Band gaps for a set of crystals that contain nitrogen

Listed here are the band gaps of 13 crystals that contain nitrogen, as obtained from PBEsol calculations run in FLEUR MaX-R8.1. The mean atomic mass in the table is not a result of the calculations. It follows directly from the formula.

```
crystal            mean atomic mass (u)  band gap (eV)
Ti5Cr2N7 (C2/m)                      32          0.000
ScAlN2 (P4/mmm)                      25          0.595
Y2Sc6AlInN10 (Pm)                    36          0.318
ZrTaCN (R3m)                         75          0.000
Sc3AlInN5 (R3m)                      35          0.567
Sc3AlN4 (C2/m)                       27          0.207
Zr2Si3GeN8 (R-3m)                    32          2.212
Pt2IN (P-4m2)                       133          0.000
Sc5InN6 (P-3m1)                      35          0.269
YSc7N8 (P2/m)                        32          0.000
Ca2N (R-3m)                          31          0.000
Li3N (P6_3/mmc)                       9          1.202
ZnGeN2 (Pna2_1)                      42          1.754
```

In this table, the mean atomic mass and the band gap show no clear relation.